For 8 crystals of space group P3m1 that contain carbon I calculated the Fermi velocity, lattice parameter a and formation energy with LDA, using VASP. The results are in the table below. The mean atomic mass needs no calculation and follows directly from each formula.

```
crystal  mean Fermi velocity (×10⁵ m/s)  mean atomic mass (u)  a (Å)  formation energy (eV/atom)
Mo2GeC                            1.558                 69.14   3.20                      0.4152
Si3C                              5.607                 24.07   3.35                      0.2863
HfMoAsC                           3.395                 90.34   3.13                     -0.3853
EuSiCO                            1.566                 52.01   3.63                     -0.4648
HfMoPC                            3.315                 79.36   3.10                     -0.5633
HfWCN                             3.796                 97.09   2.95                     -0.8536
ZrTaCN                            2.967                 74.55   3.05                     -0.9391
TiMoCN                            3.160                 42.46   2.89                     -0.9687
```

- Lattice parameter a ranges from 2.89 Å for TiMoCN up to 3.63 Å for EuSiCO.
- I see a general tendency for a larger lattice parameter a to go with a higher formation energy.
- One exception is EuSiCO: its lattice parameter a is larger than that of Mo2GeC (3.63 Å against 3.20 Å), yet its formation energy is lower (-0.4648 eV/atom against 0.4152 eV/atom).
- The 3 crystals that contain nitrogen have a mean lattice parameter a of 2.96 Å. The others average 3.28 Å.